For each of 15 crystals that contain tungsten, the table gives the volume per atom, Debye temperature, density and bulk modulus as calculated with PET-OMat-S in UPET 0.3.1.

| crystal | structure | volume per atom (Å³) | elastic Debye temperature (K) | density (g/cm³) | bulk modulus (GPa) |
|---|---|---|---|---|---|
| Ba2WMoO8 | I-4 | 17.56 | 263.93 | 5.38 | 54.5 |
| Hf2WGeO8 | P2 | 14.26 | 264.48 | 7.19 | 129.0 |
| IrRuW2O10 | Cm | 13.51 | 482.95 | 7.21 | 187.1 |
| NbVW2Si4Ge4 | Pmma | 14.65 | 513.96 | 8.63 | 169.4 |
| Ti2VMn4W | R-3m | 12.89 | 463.09 | 8.86 | 208.2 |
| W2MoSi4Ge2 | C2 | 14.19 | 476.66 | 9.38 | 191.4 |
| TiTaCo9W | P3m1 | 11.67 | 481.02 | 11.18 | 218.2 |
| HfVWC2 | R3m | 12.12 | 474.46 | 11.99 | 232.7 |
| VW2CN2 | Amm2 | 9.93 | 617.60 | 12.78 | 349.3 |
| Ru3W3P2 | Pm | 14.56 | 358.43 | 13.07 | 236.5 |
| Ru2WMo | P4/mmm | 14.92 | 392.17 | 13.41 | 274.6 |
| HfTaWC3 | I4mm | 11.35 | 516.86 | 14.13 | 290.8 |
| HfW5N6 | C2/m | 11.11 | 416.13 | 14.72 | 247.5 |
| TaNb4W8Mo | Amm2 | 16.80 | 317.51 | 14.96 | 245.8 |
| TaNb2W5 | I4/mmm | 16.85 | 299.36 | 15.84 | 248.1 |

VW2CN2 has the highest Debye temperature in the table, 617.60 K. The lowest is that of Ba2WMoO8, 263.93 K. A higher Debye temperature mostly goes with a smaller volume per atom in these crystals.

A deviation: NbVW2Si4Ge4 has Debye temperature 513.96 K and volume per atom 14.65 Å³, while HfW5N6 has Debye temperature 416.13 K and volume per atom 11.11 Å³. Although the Debye temperature of NbVW2Si4Ge4 is higher, its volume per atom is larger. Ru2WMo and Hf2WGeO8 also depart from the tendency. Ru2WMo has the higher Debye temperature (392.17 K against 264.48 K), but its volume per atom, 14.92 Å³, is larger than that of Hf2WGeO8, 14.26 Å³. Within the table, the 3 crystals that contain carbon show a mean Debye temperature of 536.31 K, compared with 394.14 K for those that do not.